Computed shear modulus and density of crystals of three elements

This table lists the shear modulus and density of 8 crystals of three elements, as calculated with MACE-MPA-0 in MACE.

```
crystal,structure,shear modulus (GPa),density (g/cm³)
NiCu2Ru,Pmm2,64,9.7
Ta2PbO6,R3,55,8.7
MoSiGe,Cm,150,7.5
LiPdSn2,Heusler,13,7.4
Mn2AlSb,P2_1,50,7.1
Sc2AsSe,R-3m,51,4.9
MgTi2Ga,I-4m2,35,4.5
RbInS2,I4/mcm,12,3.8
```

Shear modulus and density tend to rise together here: a higher density mostly comes with a higher shear modulus. Not every pair follows this. For LiPdSn2, the density is higher than for Sc2AsSe (7.4 g/cm³ against 4.9 g/cm³), but the shear modulus is lower (13 GPa against 51 GPa).